## Crystals that contain indium: effective electron mass and effective hole mass

We now look at 11 crystals that contain indium. Their effective electron mass and effective hole mass, as given below, come from mBJ calculations carried out in VASP. Before these calculations, the structures were relaxed with a different method, PBE.

```
crystal       structure  electron mass (mₑ)  hole mass (mₑ)
Al2GaInO6            Cm               0.389            3.32
AlIn5P6              Pm               0.134            0.27
AlGaIn3Sb5           P1               0.033            0.08
In4SbAsP2         P-42m               0.047            0.11
In3As2P           I-4m2               0.051            0.13
Al2InAs2P          Imm2               0.143            0.29
YSc4Al4InN10        P-1               0.562            0.52
ZnIn6GeN8          P3m1               0.096            0.31
In2CdTe2Se2          C2               0.190            0.33
Y2Sc2AlInN6          C2               0.514            0.66
ScInN2             R-3m               0.863            0.50
```

Crystals with a larger effective electron mass mostly have a larger effective hole mass as well, although this is a tendency rather than a strict rule. Compare ScInN2 with Al2GaInO6. Although the effective electron mass of ScInN2 (0.863 mₑ) is larger than that of Al2GaInO6 (0.389 mₑ), the effective hole mass of ScInN2 (0.50 mₑ) is smaller than that of Al2GaInO6 (3.32 mₑ). The 3 crystals that contain scandium have a mean effective electron mass of 0.646 mₑ, while the others have a mean of 0.135 mₑ. The effective electron mass ranges from 0.033 mₑ for AlGaIn3Sb5 up to 0.863 mₑ for ScInN2.